For 6 crystals that contain rhodium, the table gives the maximum atomic spin moment and density of states near the Fermi level, as calculated with LAK in VASP. Before these calculations, the structures had been relaxed with PBE.

```
crystal   structure  max. spin moment of an atom (μB)  DOS within 0.2 eV of the Fermi level (states/eV per atom)
MnRh2Ge     Heusler                             3.929                                                      0.261
CoRh           R-3m                             2.200                                                      0.842
CoRh        WC type                             2.171                                                      0.717
Co3Rh2Ru       P3m1                             2.085                                                      0.930
NiCuRh         P3m1                             0.972                                                      0.517
Sr2RhO4      I4/mmm                             0.626                                                      0.328
```

In this table, density of states near the Fermi level and maximum atomic spin moment show no clear relation.